Mean nearest-neighbour distance, surface energy and density of states near the Fermi level in films that contain tungsten, computed values

For 10 films that contain tungsten, mean nearest-neighbour distance, surface energy and density of states near the Fermi level were computed using LDA in VASP, and the results are collected below.

```
crystal         crystal structure    film  mean nearest-neighbour distance (Å)  surface energy (J/m²)  DOS within 0.2 eV of the Fermi level (states/eV per atom)
WMoSi4(100)                  C2/m  15.6 Å                                 2.55                    2.8                                                        0.3
W2MoSi5Ge(010)               Fmm2  20.4 Å                                 2.55                    2.7                                                        0.3
TaWN2(11-20)                 P3m1   4.5 Å                                 1.98                    1.8                                                        0.4
WMoN2(100)                   Pnnm   9.8 Å                                 2.10                    2.5                                                        0.5
WSi2(001)                  I4/mmm  11.7 Å                                 2.55                    2.9                                                        0.5
NbWO4(100)                   Cmmm  13.9 Å                                 1.96                    1.7                                                        0.5
RuWN2(11-20)                 P3m1   7.1 Å                                 1.96                    1.8                                                        0.6
NbWB2(010)                   Amm2   9.6 Å                                 2.06                    4.3                                                        0.6
WSiGe(110)                   I4mm  11.6 Å                                 2.54                    2.3                                                        0.6
W3Mo2(100)                   C2/m  12.8 Å                                 2.61                    3.8                                                        0.7
```

Sorting by mean nearest-neighbour distance puts the crystals roughly, but not strictly, in order of rising surface energy. Not every pair fits. W2MoSi5Ge(010) has 2.55 Å for the mean nearest-neighbour distance and NbWB2(010) has 2.06 Å, but the surface energy of W2MoSi5Ge(010) (2.7 J/m²) is lower than that of NbWB2(010) (4.3 J/m²).

Mean surface energy: 2.0 J/m² for the 3 crystals that contain nitrogen, 2.9 J/m² for all others. Between NbWO4(100) (1.7 J/m²) and NbWB2(010) (4.3 J/m²) lies the whole spread of surface energy in this table.